This table gives the formation energy and net spin moment per atom of 6 crystals that contain nitrogen as calculated with PBEsol in GPAW 26.7.0. No calculation enters the mean atomic mass, which follows from the composition given by each formula.

| crystal | structure | formation energy (eV/atom) | mean atomic mass (u) | net moment per atom (μB) |
|---|---|---|---|---|
| VW4N5 | I4/m | -0.280 | 85.63 | 0.215 |
| Ta4VN5 | I4/m | -1.076 | 84.48 | 0.133 |
| CrWN2 | P3m1 | -0.414 | 65.96 | 0.419 |
| ZrRu2N3 | I4/mmm | -0.251 | 55.90 | 0.197 |
| BaNi2N2O8 | R-3 | -0.718 | 31.59 | 0.000 |
| Mn2FeC6N6 | P-31m | 0.219 | 21.46 | 0.667 |

As a rule, where the formation energy is higher, the net spin moment per atom is larger too. The tendency does not hold for ZrRu2N3 compared with CrWN2. With -0.251 eV/atom its formation energy is higher than the -0.414 eV/atom of CrWN2, while its net spin moment per atom of 0.197 μB is smaller than 0.419 μB. In the formation energy column, the top value is found for Mn2FeC6N6 and the bottom value for Ta4VN5, 0.219 eV/atom and -1.076 eV/atom respectively.